I calculated the band gaps of 11 crystals of space group Cm with PBE, using ABINIT 10.8.3, and collected the results in the following table. For the geometry, structures that had previously been relaxed with PBEsol were used. The mean atomic mass followed from the formula and was therefore not one of the calculated results.

| crystal | band gap (eV) | mean atomic mass (u) |
|---|---|---|
| CrAlB3 | 0.00 | 22.3 |
| Si4GeC3 | 0.00 | 27.6 |
| AlGaO3 | 3.23 | 28.9 |
| ZrTiO4 | 3.18 | 33.8 |
| Y3AlO6 | 3.89 | 39.0 |
| Mg2SeS | 3.00 | 39.9 |
| Zn3CdO4 | 0.35 | 46.6 |
| Cd4SeS3 | 0.99 | 78.1 |
| Cd4Se3S | 0.73 | 89.8 |
| CdHgS2 | 0.35 | 94.3 |
| GaGeSn2 | 0.00 | 94.9 |

I looked for a link between mean atomic mass and band gap but found none that was clear in these data. Averaged over the 4 crystals that contain oxygen, the band gap was 2.66 eV. For the other crystals it was 0.72 eV.